Calculated density of states near the Fermi level, distance to the site's neighbours and maximum atomic spin moment for point defects in crystals that contain titanium

I ran PBE calculations in the unnamed code on 8 point defects in crystals that contain titanium to get their density of states near the Fermi level, distance to the site's neighbours and maximum atomic spin moment. The table gives the results.

| crystal | crystal structure | defect | DOS within 0.4 eV of the Fermi level (states/eV per atom) | mean distance to neighbours (Å) | max. spin moment of an atom (μB) |
|---|---|---|---|---|---|
| MgTiSnTe4 | – | Al-doped, sheet, cell of 28 atoms | 0.5 | 2.82 | 0.60 |
| TiSi | Cmmm | Mn-doped, cell of 32 atoms | 0.6 | 2.70 | 2.42 |
| Ti2MnOs | Heusler | Zn-doped, cell of 32 atoms | 0.7 | 2.70 | 0.48 |
| TiMnP2 | P-3m1 | 5.56% Se | 0.7 | 2.53 | 2.34 |
| TiV3O8 | P2/m | 12.5% P | 0.4 | 2.27 | 1.23 |
| Ti3Cr2N5 | R-3m | 20% C | 0.4 | 2.13 | 2.18 |
| TiTaV2C4 | P2/c | 12.5% Cr | 0.4 | 2.11 | 1.27 |
| TiAlO3 | R-3 | Zr-doped, cell of 40 atoms | 0.2 | 2.11 | 0.77 |

In this set the maximum atomic spin moment does not follow the distance to the site's neighbours in any clear way. Ti3Cr2N5 with 20% C and Zr-doped TiAlO3 are almost equal in distance to the site's neighbours, at 2.13 Å and 2.11 Å. Their maximum atomic spin moments, 2.18 μB and 0.77 μB, are not. The maximum atomic spin moment ranges from 0.48 μB for Zn-doped Ti2MnOs to 2.42 μB for Mn-doped TiSi.